For each of 13 crystals that contain oxygen the table gives shear modulus and volume per atom from PBEsol calculations run in VASP 6.6.1.

| crystal | structure | shear modulus (GPa) | volume per atom (Å³) |
|---|---|---|---|
| Ca3SnO | Pm-3m | 50 | 21.8 |
| Na3IO | Pm-3m | 22 | 20.4 |
| RbBrO3 | R3m | 13 | 17.6 |
| ScAuO2 | P6_3/mmc | 44 | 13.6 |
| MgZn3Cd2O6 | P31m | 31 | 13.2 |
| Ba2NiMoO6 | Fm-3m | 75 | 12.8 |
| TaAlPb2O6 | Fm-3m | 98 | 12.0 |
| BeSO4 | I-4 | 33 | 11.9 |
| YScAlInO6 | R3 | 80 | 11.4 |
| Al2Cu3RhO6 | C2/m | 69 | 10.4 |
| CaSi2O5 | C2/c | 70 | 10.1 |
| SiGe2SnO8 | C2/m | 132 | 9.6 |
| TiSi2SnO8 | Immm | 137 | 9.5 |

Crystals with a larger volume per atom tend to have a lower shear modulus. Not every pair fits. Although the volume per atom of Ca3SnO is larger than that of MgZn3Cd2O6 (21.8 Å³, 13.2 Å³), its shear modulus, 50 GPa, is higher than the 31 GPa of MgZn3Cd2O6. Crystals that contain silicon (3 in the table) average 9.7 Å³ in volume per atom, while the others average 14.5 Å³.